# Exercise: work function and density of states near the Fermi level for a set of films with (111) faces

The work function and density of states near the Fermi level of 11 films with (111) faces appear in the table that follows. They come from calculations with LDA, carried out in Quantum ESPRESSO 7.5. It should be borne in mind that the atomic positions and cell shapes come from a prior relaxation with PBE.

| crystal | crystal structure | film | work function (eV) | DOS within 0.2 eV of the Fermi level (states/eV per atom) |
|---|---|---|---|---|
| Au(111) | fcc | 16.8 Å | 5.6 | 0.312 |
| AlCu(111) | – | 8 Å, Al at the surface | 4.2 | 0.314 |
| Cu(111) | – | 8 Å, Cu at the surface | 5.1 | 0.343 |
| Ir2P(111) | antifluorite | 19.4 Å | 5.3 | 0.376 |
| LiZn(111) | Fd-3m | 10.7 Å | 3.0 | 0.377 |
| NiSi2(111) | fluorite | 6.3 Å | 4.8 | 0.462 |
| CoSi2(111) | fluorite | 18.6 Å | 5.3 | 0.494 |
| Ru(111) | fcc | 11.0 Å | 5.3 | 1.297 |
| Co3Ru2(111) | – | 10 Å, Ru at the surface | 5.6 | 1.414 |
| Ti2Ta(111) | – | 14 Å, Ta at the surface | 5.2 | 1.679 |
| Ti(111) | – | 14 Å, Ti at the surface | 4.6 | 1.907 |

No crystal in the table exceeds the density of states near the Fermi level of Ti(111), which is 1.907 states/eV per atom, and none falls below that of Au(111), which is 0.312 states/eV per atom. Knowing the work function of a crystal in this table tells us little about its density of states near the Fermi level. Although CoSi2(111) and Ti2Ta(111) share practically the same work function (5.3 eV, 5.2 eV), their densities of states near the Fermi level of 0.494 states/eV per atom and 1.679 states/eV per atom are clearly apart.